## Calculated transverse speed of sound, bulk modulus and longitudinal speed of sound of crystals that contain antimony

We calculated the transverse speed of sound, bulk modulus and longitudinal speed of sound of 12 crystals that contain antimony using PBEsol as implemented in VASP 6.6.1. The table below collects the values.

```
crystal        structure  transverse speed of sound (km/s)  bulk modulus (GPa)  longitudinal speed of sound (km/s)
Cs2Mg2SbP           P4mm                              1.95                  21                                 3.2
Al3Ga3SbAs3P2         Cm                              3.13                  72                                 5.5
BiSb6As              R3m                              1.91                  47                                 3.4
NaHgSb          P6_3/mmc                              1.40                  28                                 2.6
Mg6SbAs2P           Fmm2                              2.90                  46                                 5.1
Al2GaSb2N             Cm                              2.67                  74                                 4.9
Al3GaSbAs3           R3m                              2.95                  66                                 5.2
Ga4SbAsP2          P-42m                              2.96                  71                                 5.1
In4SbAs3            Pmm2                              2.07                  52                                 3.9
InAuSb            P4/nmm                              1.09                  79                                 3.1
Al3Ga3Sb5As         P3m1                              2.49                  55                                 4.4
B2SbAs               R3m                              4.18                 119                                 6.6
```

No crystal in the table exceeded the longitudinal speed of sound of B2SbAs, which came to 6.6 km/s, and none fell below the 2.6 km/s of NaHgSb. Where the transverse speed of sound was higher, the longitudinal speed of sound was usually higher too. The tendency did not hold for Cs2Mg2SbP and BiSb6As. Although Cs2Mg2SbP had the higher transverse speed of sound, 1.95 km/s against 1.91 km/s, its longitudinal speed of sound was lower (3.2 km/s against 3.4 km/s). Averaged over the 8 crystals that contain arsenic, the longitudinal speed of sound came to 4.9 km/s. For the others it was 3.5 km/s.